Calculated maximum shift of a host atom, outward shift of the neighbours and defect formation energy of point defects in crystals that contain oxygen

For 9 point defects in crystals that contain oxygen, the maximum shift of a host atom, outward shift of the neighbours and defect formation energy were computed at the MACE-MPA-0 level with MACE 0.3.16. The results are collected in the table.

| crystal | crystal structure | defect | max. shift of a host atom (Å) | mean outward shift of neighbours (Å) | defect formation energy (eV) |
|---|---|---|---|---|---|
| PtRuO4 | Cmmm | Pt vacancy, cell of 23 atoms | 0.2 | 0.1 | 2.3 |
| PbSb2S3O3 | Cm | Pb-on-Sb antisite, cell of 27 atoms | 0.2 | 0.1 | 1.6 |
| BaTiO3 | R3m | Ba vacancy, cell of 34 atoms | 0.1 | 0.1 | 8.2 |
| SiGeO4 | I4_1md | O vacancy (next to 2 Ge and 1 Si), cell of 47 atoms | 0.2 | 0.1 | 5.0 |
| MgZn5O6 | P3m1 | Zn vacancy (site 5 of 5), cell of 35 atoms | 0.5 | 0.2 | 4.6 |
| Si2GeSnO8 | C2/m | O vacancy (next to 1 Ge, 1 Si and 1 Sn), cell of 35 atoms | 0.3 | 0.0 | 4.4 |
| Mg5Zn2O7 | C2/m | Zn-on-Mg antisite (site 3 of 3), cell of 28 atoms | 0.0 | 0.0 | 2.8 |
| LiCuO | Cmme | Li-on-Cu antisite, cell of 24 atoms | 0.2 | 0.0 | -1.5 |
| ScInSi2O7 | C2 | O vacancy (site 3 of 4), cell of 32 atoms | 0.4 | -0.4 | 5.6 |

The defect formation energy and the maximum shift of a host atom do not appear to be related in any clear way here. The defect formation energy ranges from -1.5 eV for the Li-on-Cu antisite in LiCuO to 8.2 eV for the Ba vacancy in BaTiO3.

The defects are taken as neutral, and their energies refer to atoms exchanged with the pure elements.